### Crystals that contain nitrogen: density, maximum zone-centre phonon frequency without LO shift, mean nearest-neighbour distance and minimum optical phonon frequency

The table below lists the density, maximum zone-centre phonon frequency without LO shift, mean nearest-neighbour distance and minimum optical phonon frequency of 11 crystals that contain nitrogen, calculated with PET-OMat-S in UPET 0.3.1.

```
crystal,density (g/cm³),"max. phonon at Γ, no LO shift (cm⁻¹)",mean nearest-neighbour distance (Å),min. optical phonon at Γ (cm⁻¹)
KN3 (R-3m),1.58,2164.6,1.6127,124.0
InBSbN (P3m1),6.09,811.6,1.9066,67.9
AlMo2Si2N5 (R3m),6.34,810.3,1.9677,-77.1
ZrTiNbN3 (P3m1),6.95,529.2,2.1982,130.3
Zr5CrN6 (Pmmm),7.01,558.0,2.2369,105.1
MoN (P6_3/mmc),9.05,595.3,2.1672,108.9
ZrHfRuN3 (P3m1),10.32,543.7,2.2020,104.2
ZrHf2C2N (P3m1),10.82,630.2,2.2962,107.3
Ta2NbN3 (Pmc2_1),11.81,666.0,2.0857,107.5
Ta5NbC2N4 (Cm),12.68,754.0,2.1105,147.3
Hf2WMoN4 (P4mm),13.17,589.6,2.1826,71.1
```

- Of the crystals listed, Ta5NbC2N4 has the highest minimum optical phonon frequency, at 147.3 cm⁻¹, while AlMo2Si2N5 has the lowest, at -77.1 cm⁻¹.
- I see no clear relation between the density and the minimum optical phonon frequency in this table.
- A mean minimum optical phonon frequency of 34.3 cm⁻¹ is found for the 3 crystals that contain molybdenum, compared with 111.7 cm⁻¹ for the remainder.

In the table above, negative phonon frequencies denote imaginary frequencies. An imaginary frequency indicates that the structure is not stable in this form. It should be kept in mind that such calculations do not show whether every one of these crystals can be made. Some are known only as hypothetical structures.